# Elastic constant C11, Poisson's ratio and elastic constant C33 of crystals that contain germanium

Below are elastic constant C11, Poisson's ratio and elastic constant C33 of 12 crystals that contain germanium, calculated with PET-OMAD-S using UPET 0.3.1.

| crystal | C11 (GPa) | Poisson's ratio | C33 (GPa) |
|---|---|---|---|
| KNaAl2Ge2 (P4mm) | 67 | 0.23 | 21 |
| GeS (R3m) | 110 | 0.24 | 52 |
| LiLaGe (P6_3mc) | 98 | 0.25 | 65 |
| SrLaGe4 (P6/mmm) | 75 | 0.39 | 78 |
| Mg2HfGeSe6 (R3) | 98 | 0.33 | 84 |
| Ge4SnPb4C (R3m) | 73 | 0.33 | 87 |
| Zn2GeSnP4 (I-4) | 111 | 0.27 | 112 |
| LaAlGe (I4_1md) | 106 | 0.26 | 139 |
| Zn2Ge2N3Cl3 (R3) | 252 | 0.35 | 154 |
| NbSiGeC (P3m1) | 204 | 0.32 | 236 |
| MgZnGe2O6 (R3) | 347 | 0.30 | 263 |
| SiGe4SnN8 (R3m) | 481 | 0.22 | 556 |

SiGe4SnN8 and KNaAl2Ge2 mark the two ends of the range in elastic constant C11, with 481 GPa and 67 GPa. Crystals with a higher elastic constant C33 mostly have a higher elastic constant C11 as well. Ge4SnPb4C and GeS go against this: Ge4SnPb4C has the higher elastic constant C33 of the two (87 GPa against 52 GPa), yet its elastic constant C11 is lower, 73 GPa against 110 GPa.